For 12 crystals with the zinc-blende structure, we calculated the lattice parameter a and density with BLYP in VASP, and the results are collected in the table below.

```
crystal  a (Å)  density (g/cm³)
BeTe      5.76             4.75
GaAs      5.87             4.76
MgS       5.74             1.98
HgSe      6.43             6.97
SnTe      7.38             4.07
GaF       5.76             3.09
ZnS       5.54             3.80
NdTe      7.45             4.37
InAs      6.32             4.99
BeS       4.92             2.28
AlP       5.56             2.23
CdS       6.05             4.34
```

Across the table, density and lattice parameter a broadly rise together. For GaAs and SnTe, the trend does not hold: the density is 4.76 g/cm³ for GaAs and 4.07 g/cm³ for SnTe, whereas the lattice parameter a is 5.87 Å and 7.38 Å, respectively, so the lattice parameter a of GaAs is smaller. For the 4 entries that contain sulfur, the mean density is 3.10 g/cm³, against 4.40 g/cm³ for the others.